**Table of work function and surface energy for films with (110) faces that contain gold**

Here we list work function and surface energy for 19 films with (110) faces that contain gold. The calculations used PBEsol and were run in VASP.

```
crystal,crystal structure,film,work function (eV),surface energy (J/m²)
BaMnAu2(110),P4/mmm,7.3 Å,2.6,0.457
AuSn(110),CsCl type,9.9 Å,4.4,0.491
AuSn4(110),Ccce,8.5 Å,4.2,0.520
In4Au(110),Ccce,11.1 Å,4.1,0.601
LiGaAu(110),half-Heusler,19.1 Å,3.5,0.689
Li3Au(110),Fm-3m,6.6 Å,3.5,0.747
Li2GaAu(110),F-43m,4.4 Å,3.2,0.796
InAgAu(110),half-Heusler,6.8 Å,4.3,0.802
MgAu(110),CsCl type,13.8 Å,4.2,0.971
Al4CuAu(110),Cmme,8.8 Å,4.4,1.038
Au(110),bcc,11.5 Å,5.2,1.046
ScInAu2(110),Heusler,7.1 Å,4.2,1.108
LuAu(110),CsCl type,14.8 Å,3.6,1.194
AgAu5(110),C2/m,5.4 Å,5.1,1.256
GaCoAgAu(110),P4mm,6.1 Å,4.7,1.269
CuAu(110),P4/mmm,8.0 Å,5.0,1.417
TiCu2Au(110),P4/mmm,6.7 Å,4.5,1.510
TiAu(110),Pmma,4.9 Å,4.7,1.656
Mn2CoAu(110),P4/mmm,8.4 Å,4.7,1.849
```

Sorting by work function roughly sorts by surface energy too. Crystals with a larger work function mostly have a higher surface energy. AuSn(110) is an exception. Its work function is larger than that of LuAu(110) (4.4 eV against 3.6 eV). Yet its surface energy is lower: 0.491 J/m² against 1.194 J/m². 3 crystals in the table contain lithium. Their mean work function is 3.4 eV, against 4.4 eV for the rest.